### Crystals that contain oxygen compared by band gaps

The following table gives calculated band gaps for 14 crystals that contain oxygen. The calculations used GLLB-SC and were carried out in GPAW 26.7.0. Structural relaxation was done separately, with PBE, ahead of the calculations reported here. The mean atomic mass follows from the formula, so it does not depend on the method used.

```json
[
  {"crystal": "SiO2", "structure": "P3_121", "mean atomic mass (u)": 20.0, "band gap (eV)": 9.7},
  {"crystal": "ZrSiO4", "structure": "C2", "mean atomic mass (u)": 30.6, "band gap (eV)": 8.7},
  {"crystal": "TiSi2O6", "structure": "C2", "mean atomic mass (u)": 22.2, "band gap (eV)": 6.7},
  {"crystal": "ZrO2", "structure": "rutile", "mean atomic mass (u)": 41.1, "band gap (eV)": 6.6},
  {"crystal": "TiO2", "structure": "R32", "mean atomic mass (u)": 26.6, "band gap (eV)": 5.9},
  {"crystal": "YGaH2O4", "structure": "Pm", "mean atomic mass (u)": 28.1, "band gap (eV)": 5.8},
  {"crystal": "Si3SnO8", "structure": "C2/m", "mean atomic mass (u)": 27.6, "band gap (eV)": 5.6},
  {"crystal": "NaNbO3", "structure": "R3c", "mean atomic mass (u)": 32.8, "band gap (eV)": 5.1},
  {"crystal": "GeSnO3", "structure": "cubic perovskite", "mean atomic mass (u)": 47.9, "band gap (eV)": 4.0},
  {"crystal": "HfGeO4", "structure": "Cmmm", "mean atomic mass (u)": 52.5, "band gap (eV)": 3.6},
  {"crystal": "TiSnPb2O6", "structure": "Pmm2", "mean atomic mass (u)": 67.7, "band gap (eV)": 3.5},
  {"crystal": "ScAlBi2O6", "structure": "P4/mmm", "mean atomic mass (u)": 58.6, "band gap (eV)": 2.8},
  {"crystal": "ZnSnO3", "structure": "R32", "mean atomic mass (u)": 46.4, "band gap (eV)": 2.7},
  {"crystal": "MgSn2O3", "structure": "P2_1/m", "mean atomic mass (u)": 51.6, "band gap (eV)": 2.7}
]
```

The mean band gap is 7.7 eV among the 4 crystals that contain silicon and 4.3 eV among those that do not. The table shows an inverse tendency between band gap and mean atomic mass. A larger band gap mostly comes with a lower mean atomic mass. ZrSiO4 and TiO2 go against this tendency. The band gap of ZrSiO4 (8.7 eV) is larger than that of TiO2 (5.9 eV), yet its mean atomic mass (30.6 u) is higher than the mean atomic mass of TiO2 (26.6 u).